The table below lists the Young's modulus and mean nearest-neighbour distance of 21 crystals that contain zirconium, as calculated with MACE-MPA-0 in MACE 0.3.16.

| crystal | structure | Young's modulus (GPa) | mean nearest-neighbour distance (Å) |
|---|---|---|---|
| ZrHf4C4N | R3m | 472.97 | 2.30 |
| ZrTiC2 | P4/mmm | 415.99 | 2.28 |
| ZrC | NiAs type | 351.91 | 2.35 |
| Zr3MoN4 | P-6m2 | 309.65 | 2.26 |
| ZrHf2SnO8 | R3m | 256.04 | 2.20 |
| Zr2TiTa5Si4 | Cmm2 | 250.11 | 2.64 |
| BaCaZr2O6 | Fm-3m | 214.37 | 2.28 |
| ZrHfCo4SiGe3 | Amm2 | 193.14 | 2.39 |
| ZrHfNb2O8 | C2/m | 189.72 | 2.08 |
| Mg2ZrHfO6 | R3 | 183.39 | 2.06 |
| Li2ZrWO6 | P4/m | 182.04 | 2.05 |
| BaSc2ZrO6 | Pmc2_1 | 170.91 | 2.16 |
| ZrHfPtP | P2_1/m | 168.98 | 2.60 |
| Zr4Al2CO | P-3m1 | 167.99 | 2.45 |
| Zr3Si3N8 | Imm2 | 158.39 | 1.81 |
| Mg2ZrHf2TiO10 | Cm | 156.80 | 2.00 |
| Li2ZrMoO6 | R3 | 143.31 | 1.97 |
| Zr4Al3Ga | Pmmm | 142.99 | 2.98 |
| ScZrAg5Hg | Amm2 | 78.92 | 2.97 |
| Zr2Ti2SeS7 | Cm | 63.70 | 2.47 |
| ZrP2S6 | Fdd2 | 8.89 | 2.09 |

The mean nearest-neighbour distance ranges from 1.81 Å for Zr3Si3N8 to 2.98 Å for Zr4Al3Ga. The Young's modulus does not follow the mean nearest-neighbour distance in any evident way here. ZrHf4C4N (mean nearest-neighbour distance 2.30 Å, Young's modulus 472.97 GPa) and BaCaZr2O6 (mean nearest-neighbour distance 2.28 Å, Young's modulus 214.37 GPa) agree closely in the first property and differ clearly in the second.